Calculated gap between filled and empty levels and maximum atomic spin moment of point defects in crystals that contain oxygen

The table lists the gap between filled and empty levels and maximum atomic spin moment of 11 point defects in crystals that contain oxygen, calculated with r2SCAN+D3(BJ)-ATM in the unnamed plane-wave code. All structures were first relaxed with r2SCAN, a method other than the one used here.

```
crystal     crystal structure                                       defect  gap between filled and empty levels (eV)  max. spin moment of an atom (μB)
ScAlO3                    R3c             H interstitial, cell of 71 atoms                                      0.00                              0.09
Ba2SrTi3O9                 Pm   Ba vacancy (site 1 of 2), cell of 29 atoms                                      0.00                              0.24
SiGeO4                     C2                                     12.5% Al                                      0.11                              0.23
CaTiGeO5                 C2/c                   Ta-doped, cell of 32 atoms                                      0.14                              0.37
Os3Sn15O14                 Cm  Sn vacancy (site 5 of 11), cell of 31 atoms                                      0.20                              0.32
KLi4NbO5                  P-1          Li-on-Nb antisite, cell of 44 atoms                                      0.38                              0.74
LuYTa2O8                   C2      far pair of N dopants, cell of 24 atoms                                      0.60                              0.59
YScSi2O7                   C2                   Sb-doped, cell of 33 atoms                                      1.18                              0.22
TiO2                   P3_121                    P-doped, cell of 27 atoms                                      1.35                              0.41
MgTa2O6              P4_2/mnm                   Ru-doped, cell of 36 atoms                                      1.37                              1.77
Zr2HfTiO8                  P2                    N-doped, cell of 48 atoms                                      1.46                              0.62
```

There is a tendency for the maximum atomic spin moment to be larger where the gap between filled and empty levels is larger. Sb-doped YScSi2O7 and Ta-doped CaTiGeO5 run against this tendency. Sb-doped YScSi2O7 has the larger gap between filled and empty levels of the two (1.18 eV against 0.14 eV), yet its maximum atomic spin moment is smaller (0.22 μB against 0.37 μB).